### Crystals of space group I-4m2 and their effective hole mass, density, minimum direct gap and effective electron mass

Here you find calculated effective hole mass, density, minimum direct gap and effective electron mass for 8 crystals of space group I-4m2. The method is LDA, and the program is CP2K 2026.2.

| crystal | hole mass (mₑ) | density (g/cm³) | minimum direct gap (eV) | electron mass (mₑ) |
|---|---|---|---|---|
| AlGa4N5 | 0.442 | 5.7 | 2.23 | 0.21 |
| Al2InP3 | 0.280 | 3.4 | 1.67 | 0.32 |
| Mg2Zn3O5 | 0.817 | 4.6 | 1.48 | 0.23 |
| Mg2Zn2CdSe5 | 0.307 | 4.7 | 1.27 | 0.11 |
| ScVSi2O8 | 2.096 | 4.0 | 1.18 | 2.18 |
| AlGa2P2N | 0.258 | 4.0 | 0.64 | 0.15 |
| AlB2As3 | 0.246 | 4.7 | 0.63 | 0.34 |
| AlGa2SbP2 | 0.164 | 4.4 | 0.51 | 0.10 |

Knowing the density of a crystal in this table does not help you guess its effective electron mass.

Expect LDA volumes to be slightly too small and LDA densities slightly too high.